## Table of ionisation energy, band gap and electron affinity for films that contain mercury

Using GPAW and HSE06@PBE, we calculated the ionisation energy, band gap and electron affinity of 8 films that contain mercury, and the table that follows lists them for each crystal. Before these calculations, all structures were relaxed with a different method, PBEsol.

```
crystal,crystal structure,film,ionisation energy (eV),band gap (eV),electron affinity (eV)
Mg2HgTe2Se(100),Imm2,6.7 Å,5.84,2.32,3.520
ZnHgS2(11-20),P3m1,3.9 Å,6.80,3.24,3.555
Zn3HgS4(11-20),P3m1,5.8 Å,6.77,3.18,3.584
ZnCdHgTe3(100),Imm2,9.0 Å,5.47,1.82,3.643
ZnCdHgS3(11-20),P3m1,6.0 Å,6.51,2.55,3.959
HgTe(10-10),P3_121,10.4 Å,5.14,0.93,4.208
CdHgS2(10-10),P6_3mc,10.8 Å,6.21,1.49,4.714
Hg5Te3Se2(110),–,"12 Å, Se at the surface",5.43,0.72,4.715
```

Crystals with a larger band gap tend to have a higher ionisation energy as well. Not every pair follows the trend. Compare Mg2HgTe2Se(100) and CdHgS2(10-10): the band gap is 2.32 eV for Mg2HgTe2Se(100) and 1.49 eV for CdHgS2(10-10), while the ionisation energy is 5.84 eV and 6.21 eV, so here the ionisation energy is lower for the crystal whose band gap is larger. As for the band gap, the two ends of the range are marked by ZnHgS2(11-20) with 3.24 eV and by Hg5Te3Se2(110) with 0.72 eV.